**Maximum atomic spin moment, density of states near the Fermi level and distance to the site's neighbours of point defects in crystals that contain copper**

Calculations with r2SCAN in the unnamed code give the maximum atomic spin moment, density of states near the Fermi level and distance to the site's neighbours of the 7 point defects in crystals that contain copper listed here.

| crystal | crystal structure | defect | max. spin moment of an atom (μB) | DOS within 0.4 eV of the Fermi level (states/eV per atom) | mean distance to neighbours (Å) |
|---|---|---|---|---|---|
| LuCu2O4 | I4_1/a | Cd-doped, cell of 28 atoms | 0.6 | 0.13 | 2.18 |
| Cu4O3 | I4_1/amd | Zn-doped, cell of 28 atoms | 0.6 | 0.13 | 1.99 |
| CuAu | P4/mmm | Co-doped, cell of 32 atoms | 2.1 | 0.30 | 2.75 |
| Cu3Sn | P6_3/mmc | Fe-doped, cell of 24 atoms | 3.2 | 0.31 | 2.63 |
| CuSn | NiAs type | Fe-doped, cell of 32 atoms | 2.5 | 0.33 | 2.65 |
| Cu | fcc | 12.5% V | 2.3 | 0.48 | 2.57 |
| CuPd | CsCl type | Co-doped, cell of 32 atoms | 2.1 | 0.77 | 2.53 |

As a rule, the crystals with the larger maximum atomic spin moment are also those whose distance to the site's neighbours is larger. One counterexample is Fe-doped Cu3Sn, whose maximum atomic spin moment of 3.2 μB is larger than that of Co-doped CuAu (2.1 μB), although its distance to the site's neighbours, 2.63 Å, is smaller than the 2.75 Å of Co-doped CuAu.